The numbers in this table are calculated, not measured: defect formation energy and outward shift of the neighbours for 7 point defects in crystals that contain aluminium, from PBEsol runs in Quantum ESPRESSO 7.5.

| crystal | crystal structure | defect | defect formation energy (eV) | mean outward shift of neighbours (Å) |
|---|---|---|---|---|
| AlCuTe2 | P-3m1 | Cu-on-Te antisite, cell of 36 atoms | 0.72 | −0.52 |
| AlInP2 | P-4m2 | In vacancy, −1% biaxial strain in the (001) plane, cell of 31 atoms | 4.00 | −0.32 |
| Al2AsP | R3m | P-on-As antisite, +4.5% biaxial strain in the (0001) plane, cell of 28 atoms | −0.15 | −0.06 |
| NbAlPb2O6 | Pmm2 | Nb-on-Pb antisite, cell of 30 atoms | 0.79 | −0.04 |
| NbAlWC | P6_3mc | Al-on-W antisite, cell of 32 atoms | 0.81 | −0.02 |
| Al3InN4 | P3m1 | N vacancy (site 1 of 8), cell of 47 atoms | 4.57 | −0.01 |
| Sc3AlN4 | Pm-3m | Sc vacancy, cell of 31 atoms | 9.56 | 0.09 |

Defect formation energy and outward shift of the neighbours tend to go up together here: where the defect formation energy is higher, the outward shift of the neighbours is mostly larger as well. Not every pair follows it. For the In vacancy in AlInP2 the defect formation energy is 4.00 eV and for the Nb-on-Pb antisite in NbAlPb2O6 it is 0.79 eV, but the outward shift of the neighbours of the In vacancy in AlInP2 (−0.32 Å) is smaller than that of the Nb-on-Pb antisite in NbAlPb2O6 (−0.04 Å). Of all crystals in the table, the Sc vacancy in Sc3AlN4 has the highest defect formation energy (9.56 eV) and the P-on-As antisite in Al2AsP the lowest defect formation energy (−0.15 eV). All defects here are neutral. Their energies refer to atoms exchanged with the pure elements.